For 12 crystals that contain nitrogen, the density, elastic constant C11 and volume per atom were calculated in UPET with PET-OMAD-S, and the table collects the results.

| crystal | structure | density (g/cm³) | C11 (GPa) | volume per atom (Å³) |
|---|---|---|---|---|
| ScGaInN3 | P3m1 | 6.807 | 342 | 11.04 |
| Zr3HfN4 | P-6m2 | 9.068 | 433 | 11.63 |
| Hf4CN | I-4m2 | 12.955 | 335 | 15.81 |
| Al2Ga3BN6 | P3m1 | 4.858 | 288 | 10.20 |
| LuYGaN3 | P3m1 | 8.569 | 289 | 12.13 |
| HfV2CN2 | P3m1 | 9.229 | 471 | 9.61 |
| NbMoN2 | P-6m2 | 8.773 | 501 | 10.26 |
| ZrHfAlN3 | I4mm | 8.736 | 460 | 10.73 |
| LaAl2N3 | P-3m1 | 5.905 | 222 | 11.01 |
| TaVN2 | P321 | 10.502 | 485 | 10.27 |
| Sc3GaIn4N8 | P3m1 | 5.568 | 220 | 14.46 |
| YInN2 | P3m1 | 5.803 | 190 | 16.58 |

At the top of the range in density stood Hf4CN with 12.955 g/cm³, and at the bottom Al2Ga3BN6 with 4.858 g/cm³. A higher density tended to go with a higher elastic constant C11. One exception was Hf4CN: its density was higher than that of NbMoN2 (12.955 g/cm³ against 8.773 g/cm³), yet its elastic constant C11 was lower (335 GPa against 501 GPa).